Worked example: minimum direct gaps for crystals of space group P6_3/mmc

Below are 14 crystals of space group P6_3/mmc. Their minimum direct gaps were computed at the r2SCAN level with Quantum ESPRESSO 7.5. All crystal structures had been optimized with PBEsol before the calculations. One column is not a calculated result. The mean atomic mass follows from the formula of each crystal.

| crystal | mean atomic mass (u) | minimum direct gap (eV) |
|---|---|---|
| Li3P | 12.9 | 2.551 |
| Hf2SN2 | 83.4 | 2.201 |
| WN2 | 70.6 | 1.761 |
| YAgO2 | 57.2 | 3.282 |
| SiO2 | 20.0 | 5.917 |
| RbCl | 60.5 | 5.140 |
| Ba3ReH7 | 55.0 | 0.695 |
| NaCl | 29.2 | 5.412 |
| CsCdBr3 | 97.0 | 3.410 |
| SrLiP | 41.8 | 1.873 |
| Sr3ReH7 | 41.5 | 1.108 |
| CsCl | 84.2 | 5.054 |
| CaH2 | 14.0 | 2.853 |
| LiO | 11.5 | 2.711 |

Sorting by the mean atomic mass does not put the minimum direct gap in any clear order. The two quantities appear unrelated here. For Hf2SN2 and CsCl, the mean atomic mass is almost the same, at 83.4 u and 84.2 u. The minimum direct gap is clearly different. It is 2.201 eV for Hf2SN2 and 5.054 eV for CsCl.